We calculated the density and lattice parameter a of 19 crystals with the rock-salt structure with r2SCAN+rVV10, using VASP 6.6.1. The results are collected in the table. Mind that the mean atomic mass is not calculated here. It is fixed by the chemical formula.

```
crystal	mean atomic mass (u)	density (g/cm³)	a (Å)
LiBr	43.42	3.6	5.4392
GaS	50.89	4.8	5.1967
PdTe	117.01	9.1	5.5495
ZnS	48.72	5.0	5.0487
ZrS	61.64	5.8	5.2126
VO	33.47	6.2	4.1643
GeC	42.32	6.9	4.3351
CO	14.00	3.0	3.9479
GeS	52.34	4.5	5.3745
SnSe	98.84	6.2	5.9767
GeO	44.31	5.6	4.7130
SrO	51.81	5.0	5.1522
LaP	84.94	5.1	6.0493
LiI	66.92	4.2	5.9713
LaAs	106.92	6.0	6.1790
LaSe	108.94	6.4	6.0825
LiCl	21.20	2.2	5.0748
LiF	12.97	2.7	3.9719
KCl	37.27	2.0	6.2348
```

The lattice parameter a ranges from 3.9479 Å for CO to 6.2348 Å for KCl. On the whole, a larger lattice parameter a goes together with a higher mean atomic mass in this table.

One exception is KCl. Its lattice parameter a is larger than that of ZrS (6.2348 Å against 5.2126 Å), and still its mean atomic mass, at 37.27 u, is lower than that of ZrS, at 61.64 u. LiBr and SrO form a further exception. Of the two, LiBr has the larger lattice parameter a, 5.4392 Å versus 5.1522 Å for SrO. Its mean atomic mass, however, is lower: 43.42 u for LiBr and 51.81 u for SrO. Averaged over the 3 crystals that contain lanthanum, the lattice parameter a is 6.1036 Å. The remaining crystals give a mean of 5.0852 Å.